### Calculated Poisson's ratio, mean nearest-neighbour distance and elastic constant C13 of crystals of space group R3m

The Poisson's ratio, mean nearest-neighbour distance and elastic constant C13 listed here for 10 crystals of space group R3m are calculated values. We obtained them with MACE-MPA-0 in MACE 0.3.16.

| crystal | Poisson's ratio | mean nearest-neighbour distance (Å) | C13 (GPa) |
|---|---|---|---|
| ZrTi2NbN4 | 0.295 | 2.177 | 205.85 |
| VWC2 | 0.424 | 1.950 | 179.69 |
| NbVPC | 0.319 | 2.206 | 137.05 |
| NbVCS | 0.287 | 2.233 | 95.70 |
| B5P4N | 0.283 | 1.839 | 82.49 |
| MnFeNiPt | 0.300 | 2.549 | 65.43 |
| AlCu2Ag2 | 0.352 | 2.638 | 64.78 |
| Al4AsP3 | 0.305 | 2.387 | 55.06 |
| AlGaSbAs | 0.288 | 2.535 | 30.08 |
| Al2Ga3Sb3As2 | 0.290 | 2.571 | 29.71 |

- Across the table, a higher elastic constant C13 tends to go with a smaller mean nearest-neighbour distance.
- ZrTi2NbN4 and B5P4N go against this tendency. ZrTi2NbN4 has the higher elastic constant C13 of the two (205.85 GPa against 82.49 GPa), yet its mean nearest-neighbour distance (2.177 Å) is larger than that of B5P4N (1.839 Å).
- Likewise, the elastic constant C13 of MnFeNiPt (65.43 GPa) is higher than the elastic constant C13 of Al4AsP3 (55.06 GPa), whereas the mean nearest-neighbour distance of MnFeNiPt (2.549 Å) is larger than that of Al4AsP3 (2.387 Å).
- Of the crystals listed, ZrTi2NbN4 has the highest elastic constant C13 (205.85 GPa) and Al2Ga3Sb3As2 the lowest (29.71 GPa).

Whether all of these crystals can be made is not something these calculations show. A few of them exist only on paper.